Calculated lattice parameter c and maximum zone-centre phonon frequency without LO shift for crystals of space group I4/mmm that contain silver

This table holds calculated lattice parameter c and maximum zone-centre phonon frequency without LO shift for 6 crystals of space group I4/mmm that contain silver. The method was LDA, and the program was VASP 6.6.1. Unlike the other columns, mean atomic mass is taken from the formula, not calculated.

| crystal | c (Å) | mean atomic mass (u) | max. phonon at Γ, no LO shift (cm⁻¹) |
|---|---|---|---|
| Hf2Ag | 11.695 | 154.95 | 163.1 |
| KAg2BN2 | 10.310 | 48.94 | 1687.3 |
| Zr2Ag | 11.881 | 96.77 | 204.0 |
| SrAl2Ag2 | 10.178 | 71.46 | 313.8 |
| Ti2Ag | 11.841 | 67.87 | 301.3 |
| SrZn2Ag2 | 10.242 | 86.82 | 195.1 |

Crystals with a higher maximum zone-centre phonon frequency without LO shift mostly have a lower mean atomic mass. The tendency fails for Zr2Ag and SrZn2Ag2: maximum zone-centre phonon frequency without LO shift 204.0 cm⁻¹ against 195.1 cm⁻¹, mean atomic mass 96.77 u against 86.82 u. The crystal with the higher maximum zone-centre phonon frequency without LO shift, Zr2Ag, has the higher mean atomic mass.